### Crystals that contain sulfur, with calculated density, mean nearest-neighbour distance and band gap

Listed below are 9 crystals that contain sulfur with their density, mean nearest-neighbour distance and band gap, as calculated with r2SCAN+SOC in the unnamed code. The mean atomic mass listed for each crystal followed from its formula and was not computed.

| crystal | mean atomic mass (u) | density (g/cm³) | mean nearest-neighbour distance (Å) | band gap (eV) |
|---|---|---|---|---|
| Hg3SeS2 (Imm2) | 124.1 | 7.7 | 2.5730 | 0.0 |
| HgPbTeS (P4/mmm) | 141.9 | 8.5 | 2.9363 | 0.0 |
| Hg4SeS3 (P3m1) | 122.2 | 7.6 | 2.5715 | 0.0 |
| Cu2HgGeS4 (I-42m) | 66.1 | 5.5 | 2.3033 | 0.3 |
| ZnCuAgSnS4 (I-4) | 60.5 | 4.7 | 2.3596 | 0.5 |
| Cd4SeS3 (P3m1) | 78.1 | 4.9 | 2.5589 | 1.2 |
| In2TeS2 (Cc) | 84.3 | 4.6 | 2.5141 | 1.4 |
| ZnCd2S3 (P3m1) | 64.4 | 4.6 | 2.4358 | 1.7 |
| Zn4SeS3 (P3m1) | 54.6 | 4.5 | 2.3474 | 2.1 |

HgPbTeS showed the largest mean nearest-neighbour distance in the table (2.9363 Å), while the smallest mean nearest-neighbour distance, 2.3033 Å, was found for Cu2HgGeS4. Crystals with a higher mean atomic mass tended to have a larger mean nearest-neighbour distance as well.

The tendency did not hold for Cu2HgGeS4 and ZnCuAgSnS4. With a higher mean atomic mass (66.1 u against 60.5 u), Cu2HgGeS4 nevertheless had the smaller mean nearest-neighbour distance of the two (2.3033 Å against 2.3596 Å). Where a single element was replaced by the one below it in its group, the mean nearest-neighbour distance increased each time (Zn4SeS3 2.3474 Å, Cd4SeS3 2.5589 Å, Hg4SeS3 2.5715 Å).